# Computed change in volume per atom and substitution energy of oxygen-doped crystals

Each row of the table is one of 10 oxygen-doped crystals, and the columns give the change in volume per atom and substitution energy. All values come from calculations with MACE-MPA-0, run in MACE.

```
crystal    crystal structure                                                                defect  change in volume (%)  substitution energy (eV)
B2PN                      Cm                                             O-doped, cell of 24 atoms                  2.21                     -1.14
Ti2N                P4_2/mnm                                             O-doped, cell of 24 atoms                  0.46                     -1.59
GaIn3N4                 P3m1                                             O-doped, cell of 32 atoms                  0.43                     -2.71
Ti2InN3                P-3m1                                             O-doped, cell of 24 atoms                  0.41                     -2.40
GaInN2                  P3m1  O-doped, +0.75% biaxial strain in the (0001) plane, cell of 36 atoms                  0.27                     -2.79
Ta5NbN6                 Pmm2                                             O-doped, cell of 24 atoms                  0.26                     -0.34
Zr3HfN4                Pm-3m                                             O-doped, cell of 64 atoms                  0.15                     -1.56
ZrHfCN                   R3m                                             O-doped, cell of 28 atoms                 -0.33                     -3.45
YSc2N3                  Immm                                             O-doped, cell of 30 atoms                 -0.63                     -3.51
Cu2ZnSnS4              I-42m                                             O-doped, cell of 32 atoms                 -2.43                     -0.79
```

The substitution energy does not follow the change in volume per atom in any clear way here. The defects are neutral, and their energies are for atoms exchanged with the pure elements.